Computed elastic constant C33 and elastic constant C12 for crystals of space group R3m

Using UPET, the elastic constant C33 and elastic constant C12 were calculated at the PET-MAD-S 1.6 level for 13 crystals of space group R3m, and the values are summarised in the following table.

| crystal | C33 (GPa) | C12 (GPa) |
|---|---|---|
| Mg3ZnTe3Se | 72.02 | 29.32 |
| Cd4Hg3Te6Se | 64.85 | 31.61 |
| LiCuBrF | 64.95 | 35.63 |
| Ga4In3As7 | 121.33 | 36.51 |
| CdPbTeSe | 69.73 | 38.98 |
| GaAlAs2 | 136.38 | 39.78 |
| Al2GaIn2P5 | 146.81 | 46.40 |
| Zn4CdSeS4 | 126.80 | 46.51 |
| Al5AsP4 | 158.34 | 46.69 |
| ZnGeAsP | 121.77 | 46.88 |
| HfTiC | 249.44 | 64.20 |
| TiWBC | 393.24 | 135.82 |
| HfTiN2 | 311.72 | 145.26 |

Of the crystals considered, HfTiN2 has the highest elastic constant C12, at 145.26 GPa, whereas Mg3ZnTe3Se, at 29.32 GPa, has the lowest. Broadly speaking, the elastic constant C33 follows the elastic constant C12: where one is higher, the other is usually higher. This tendency is not without exceptions. ZnGeAsP has a higher elastic constant C12 than Al2GaIn2P5 (46.88 GPa against 46.40 GPa), yet its elastic constant C33 is lower (121.77 GPa against 146.81 GPa). A further exception is LiCuBrF: its elastic constant C12 of 35.63 GPa is higher than that of Mg3ZnTe3Se (29.32 GPa), yet its elastic constant C33, 64.95 GPa, is lower than the 72.02 GPa found for Mg3ZnTe3Se. Crystals that contain titanium, of which there are 3, show a mean elastic constant C12 of 115.09 GPa, against 39.83 GPa for the rest of the table.

Whether all of these crystals can be prepared is not something the present calculations can decide, and several exist only on paper.